## A comparison of effective electron mass and band gap across crystals of four elements

This table collects calculated effective electron mass and band gap for 11 crystals of four elements. The calculations were carried out in VASP 6.6.1 with rVV10. All structures had first been relaxed with PBEsol, and these relaxed structures were then used for the calculations. The mean atomic mass in the table is not a calculated result, as it follows directly from the chemical formula.

```
crystal,structure,electron mass (mₑ),mean atomic mass (u),band gap (eV)
K2ZnCl2F2,I4/mmm,0.481,36.07,3.661
K2CdCl2F2,I4/mmm,0.491,42.79,3.340
Al2GaBN4,I-42m,0.407,23.82,3.224
ZnCdC2O6,R32,0.715,29.78,3.138
Si4GeSnN8,Pm,0.412,29.70,2.692
Mg2SiSnN4,Pc,0.264,31.43,2.236
BaSrTi2O6,Pm,0.650,41.67,1.957
AlGaIn4P6,Cm,0.086,61.82,0.922
YScGaN3,P3m1,0.372,40.93,0.835
YSc2InN4,I-4m2,0.300,43.71,0.769
Ga6SbAsP4,Cm,0.077,61.58,0.653
```

- In most cases a larger band gap goes with a larger effective electron mass.
- Al2GaBN4 and BaSrTi2O6 are a case where the tendency fails, since Al2GaBN4 has the larger band gap (3.224 eV compared with 1.957 eV) but an effective electron mass that is smaller (0.407 mₑ compared with 0.650 mₑ).
- The effective electron mass ranges from 0.077 mₑ for Ga6SbAsP4 up to 0.715 mₑ for ZnCdC2O6.
- The 4 crystals that contain gallium have a mean effective electron mass of 0.235 mₑ, whereas the others have a mean of 0.473 mₑ.